### Calculated mean nearest-neighbour distance, density and minimum direct gap of crystals that contain fluorine

The table below lists the mean nearest-neighbour distance, density and minimum direct gap of 14 crystals that contain fluorine, all calculated with PBE+D3(BJ) in VASP.

```
crystal    structure  mean nearest-neighbour distance (Å)  density (g/cm³)  minimum direct gap (eV)
MoAsF            R3m                               2.3093              6.6                      1.3
BaPbF4        P4/nmm                               2.4011              6.5                      4.1
CdF2           P-3m1                               2.3116              6.1                      2.7
ZrHfF8            P2                               2.1145              5.7                      5.7
Cs2GaTlF6      Fm-3m                               2.2832              5.5                      5.2
LiLuH2F2         R3m                               2.1551              5.3                      4.0
NaLuH2F2         R3m                               2.1840              5.1                      4.2
GeSnF8          C2/m                               1.8689              4.3                      3.5
LiInH2F2         R3m                               1.9053              4.0                      2.8
YF3             Immm                               2.2538              4.0                      7.2
GeF2            Pnma                               1.9031              3.7                      4.4
AlCuCl2F2       P4mm                               1.9705              3.3                      0.9
MgF2       CdI2 type                               2.0147              2.9                      6.8
H6CNF            R3m                               1.1353              1.1                      6.6
```

On the whole, the mean nearest-neighbour distance follows the density, with crystals of higher density mostly showing a larger mean nearest-neighbour distance. Comparing GeSnF8 with MgF2 shows a departure from the tendency: GeSnF8 has the higher density (4.3 g/cm³ versus 2.9 g/cm³) but the smaller mean nearest-neighbour distance (1.8689 Å versus 2.0147 Å). At 6.6 g/cm³, the density of MoAsF is highest among these crystals, and at 1.1 g/cm³, that of H6CNF is lowest.